**Computed density and volume per atom of crystals of two elements**

The values in the table were obtained from PBE calculations in VASP 6.6.1 and cover the density and volume per atom of 10 crystals of two elements. Unlike the other columns, the mean atomic mass did not come from the calculations. It followed directly from the formula.

```
crystal    structure  density (g/cm³)  mean atomic mass (u)  volume per atom (Å³)
Mg5Te         P6/mmm             2.58                 41.52                 26.67
VHg        rock salt             9.60                125.77                 21.75
SiC2        I4_1/amd             3.19                 17.37                  9.05
IrMo2    cubic Laves            13.48                128.04                 15.77
KGe2          P4/nmm             3.65                 61.45                 28.00
ZnS              P-1             3.81                 48.72                 21.26
HgH          WC type            11.36                100.80                 14.74
ScRu3          Pm-3n             9.33                 87.04                 15.49
Hf5S3         P4/mmm            11.38                123.58                 18.03
ZnRe         WC type            14.31                125.80                 14.60
```

The density ranged from 2.58 g/cm³ for Mg5Te to 14.31 g/cm³ for ZnRe, so these two crystals had the lowest and the highest density in the set. The density and the mean atomic mass mostly rose together: crystals with a higher density generally showed a higher mean atomic mass. Against this tendency, SiC2 had a higher density than Mg5Te (3.19 g/cm³ against 2.58 g/cm³) but a mean atomic mass that was lower (17.37 u against 41.52 u). Since density is mean atomic mass over volume per atom, the larger volume per atom of Mg5Te (26.67 Å³, compared with 9.05 Å³ for SiC2) made it the less dense of the two despite its heavier atoms.